Listed below are 7 crystals that contain germanium together with their minimum direct gap and effective electron mass. These values were obtained from calculations with SCAN performed in GPAW 26.7.0. The atomic positions and cell shapes were taken from an earlier relaxation with PBE. The mean atomic mass required no calculation of the crystal and was obtained from the formula alone.

```
crystal	structure	mean atomic mass (u)	minimum direct gap (eV)	electron mass (mₑ)
HfGeO4	P-4m2	53	1.4	0.27
HfGeO4	Cmmm	53	2.0	0.33
Rb2GeF6	P-3m1	40	6.5	0.66
ZrTiGe2O6	Fm-3m	38	1.8	0.29
Mg2GeSnO6	R3	34	3.0	0.33
MgGeN2	P3m1	31	0.3	0.12
SiGeO4	F-43m	27	4.8	0.48
```

In most cases, a larger effective electron mass was accompanied by a larger minimum direct gap. Among these crystals, MgGeN2 had the smallest minimum direct gap (0.3 eV) and Rb2GeF6 the largest (6.5 eV).